Each of the 7 films that contain oxygen in this table comes with its ionisation energy, electron affinity and band gap, as calculated with EV93 in VASP 6.6.1. The atomic positions and cell shapes come from an earlier relaxation with HSE06.

| crystal | crystal structure | film | ionisation energy (eV) | electron affinity (eV) | band gap (eV) |
|---|---|---|---|---|---|
| Li2O(001) | Pnma | 11.7 Å | 3.43 | 1.162 | 2.272 |
| SrO2(100) | Cmcm | 7.7 Å | 3.54 | 1.627 | 1.917 |
| Ba3Lu2O6(101) | I4/mmm | 4.2 Å | 3.56 | 1.666 | 1.891 |
| GaBiO3(001) | Pcca | 19.8 Å | 4.23 | 1.937 | 2.297 |
| CoAs2O6(10-11) | P-31m | 6.1 Å | 6.00 | 4.931 | 1.067 |
| GeO2(10-11) | P3_121 | 3.4 Å | 6.12 | 5.406 | 0.717 |
| NbGaO4(010) | P2/c | 16.7 Å | 6.75 | 3.624 | 3.125 |

Of all the crystals here, GeO2(10-11) has the largest electron affinity (5.406 eV) and Li2O(001) the smallest (1.162 eV). A higher ionisation energy mostly comes with a larger electron affinity. NbGaO4(010) and CoAs2O6(10-11) go against this trend. NbGaO4(010) has the higher ionisation energy (6.75 eV against 6.00 eV), yet its electron affinity is smaller, at 3.624 eV against 4.931 eV.